Crystals of space group I-42m that contain sulfur: elastic constant C33 and lattice parameter a

What follows is a table of 9 crystals of space group I-42m that contain sulfur. The elastic constant C33 and lattice parameter a in it were calculated at the PBEsol level with VASP.

```
crystal    C33 (GPa)  a (Å)
SrLi2GeS4         58   6.52
GaCd2AgS4         79   5.75
Mg2AlAgS4         77   5.66
CdAg2SiS4         85   5.52
MgZn2CdS4         93   5.51
GaInAg2S4         90   5.49
BeAg2SnS4        105   5.24
BeAg2GeS4        124   5.05
Al4CSN2          207   4.69
```

Looking down the columns, crystals with a higher elastic constant C33 usually show a smaller lattice parameter a. For GaCd2AgS4 and Mg2AlAgS4, the elastic constant C33 is 79 GPa and 77 GPa, and the lattice parameter a is 5.75 Å and 5.66 Å. Here the crystal with the higher elastic constant C33 has the larger lattice parameter a, against the tendency. The elastic constant C33 ranges from 58 GPa for SrLi2GeS4 up to 207 GPa for Al4CSN2.